The calculated formation energy, Young's modulus and density of a set of crystals of three elements

Using SevenNet-0 in SevenNet 0.13.0, we calculated the formation energy, Young's modulus and density of 14 crystals of three elements, and the results are collected in the table below. Unlike the other columns, the mean atomic mass was not calculated but simply read off the chemical formula.

| crystal | structure | formation energy (eV/atom) | Young's modulus (GPa) | mean atomic mass (u) | density (g/cm³) |
|---|---|---|---|---|---|
| Nb2Mn3Mo | R-3m | −0.15 | 114 | 74 | 8.55 |
| InCu2Sb | P-6m2 | −0.01 | 44 | 91 | 7.81 |
| MgNiCu | P3m1 | 0.07 | 93 | 49 | 5.92 |
| Al2NiPt | I4/mmm | −0.83 | 64 | 77 | 9.52 |
| Y4P3F3 | P2/m | −2.38 | 64 | 51 | 3.77 |
| Ni6Si5Ge | Pm | −0.42 | 92 | 47 | 6.53 |
| ZrHf3Se8 | P-4m2 | −1.15 | 49 | 105 | 7.39 |
| Ti5NbN6 | P-3m1 | −1.66 | 321 | 35 | 5.84 |
| MnZnS2 | R3m | −0.68 | 56 | 46 | 3.62 |
| Sc2GeTe4 | I-4m2 | −0.85 | 52 | 96 | 5.39 |
| Be7HgTe8 | Pm | −0.35 | 44 | 80 | 5.52 |
| ZnGa2O4 | spinel | −1.81 | 169 | 38 | 5.90 |
| Mg2CdAu | Heusler | −0.37 | 22 | 89 | 7.70 |
| Zr2GaC | P6_3/mmc | −0.76 | 113 | 66 | 6.30 |

Where the mean atomic mass is higher, the Young's modulus is usually lower. One pair that breaks the pattern is Nb2Mn3Mo and MnZnS2. Although Nb2Mn3Mo has a higher mean atomic mass (74 u, compared with 46 u for MnZnS2), its Young's modulus is higher (114 GPa, compared with 56 GPa). Ti5NbN6 has the highest Young's modulus in the table, 321 GPa, and Mg2CdAu the lowest Young's modulus, 22 GPa.